The table below lists the Poisson's ratio, shear modulus and volume per atom of 7 crystals with the Heusler structure. All values were calculated with PET-OMat-S in UPET.

\begin{tabular}{lrrr}
\hline
crystal & Poisson's ratio & shear modulus (GPa) & volume per atom (Å³) \\
\hline
VNi2Sn & 0.4419 & 18 & 13.773 \\
KNa2Bi & 0.2503 & 9 & 31.758 \\
Hf2CoPd & 0.4148 & 27 & 17.063 \\
Sc2CuAg & 0.3487 & 27 & 18.817 \\
LiGa2Ru & 0.3412 & 39 & 13.970 \\
MnCo2Sb & 0.3039 & 68 & 13.544 \\
AlGaRu2 & 0.2994 & 92 & 13.716 \\
\hline
\end{tabular}

The Poisson's ratio and the shear modulus did not appear to be related in any clear way. Of all the crystals in the table, VNi2Sn had the highest Poisson's ratio (0.4419), and KNa2Bi had the lowest Poisson's ratio (0.2503).